**Calculated mean nearest-neighbour distance and surface energy across films with (100) faces that contain sulfur**

The table below collects the calculated mean nearest-neighbour distance and surface energy of 7 films with (100) faces that contain sulfur, obtained with PET-OMAD-S in UPET.

\begin{tabular}{lrrrr}
\hline
crystal & crystal structure & film & mean nearest-neighbour distance (Å) & surface energy (J/m²) \\
\hline
ZnCd4Se2S3(100) & Imm2 & 8.2 Å & 2.43 & 0.360 \\
La2SnS5(100) & Pbam & 7.9 Å & 2.65 & 0.190 \\
NaBiS2(100) & Fdd2 & 4.1 Å & 2.57 & 0.307 \\
CuAsS(100) & Pnma & 5.6 Å & 2.21 & 0.424 \\
InTlS2(100) & I4/mcm & 7.7 Å & 2.66 & 0.175 \\
KAuS(100) & Cmcm & 12.5 Å & 2.59 & 0.170 \\
Cd2SeS(100) & Pmn2\_1 & 4.2 Å & 2.48 & 0.303 \\
\hline
\end{tabular}

A higher surface energy is, for the most part, accompanied by a smaller mean nearest-neighbour distance. For La2SnS5(100), the surface energy of 0.190 J/m² exceeds the 0.170 J/m² of KAuS(100), yet its mean nearest-neighbour distance is larger, 2.65 Å against 2.59 Å, contrary to the trend.